Crystals that contain zirconium: densities of states near the Fermi level

Listed below are 11 crystals that contain zirconium with their densities of states near the Fermi level. These are calculated values, obtained with r2SCAN in VASP 6.6.1. For the structures themselves, I relied on an earlier relaxation with PBE. I should add that the mean atomic mass comes from the formula, not from the calculations.

| crystal | mean atomic mass (u) | DOS within 0.2 eV of the Fermi level (states/eV per atom) |
|---|---|---|
| ZrV4N5 (R-3m) | 37 | 0.682 |
| Zr2CrN3 (I4/mmm) | 46 | 0.262 |
| ZrMoC2 (R-3m) | 53 | 0.306 |
| SrZrCu4Si4 (P4mm) | 55 | 0.287 |
| Zr2Nb2WC5 (R-3m) | 61 | 0.303 |
| ZrHfCo4Si4 (C2/m) | 62 | 0.466 |
| ZrNb2WN4 (Cm) | 65 | 0.263 |
| ZrHf2CrN4 (Pmm2) | 70 | 0.353 |
| Zr2TaNbSi4 (Pmmm) | 71 | 0.432 |
| ZrTa2Si4Ge2 (C2) | 79 | 0.216 |
| ZrWPBr (Pmm2) | 96 | 0.300 |

Of the crystals in the table, ZrV4N5 has the highest density of states near the Fermi level, at 0.682 states/eV per atom, and ZrTa2Si4Ge2 has the lowest density of states near the Fermi level, at 0.216 states/eV per atom. In this table, the density of states near the Fermi level and the mean atomic mass do not appear to be related in any clear way. For Zr2Nb2WC5 and ZrWPBr, the density of states near the Fermi level hardly differs (0.303 states/eV per atom against 0.300 states/eV per atom), while the mean atomic mass differs clearly (61 u against 96 u).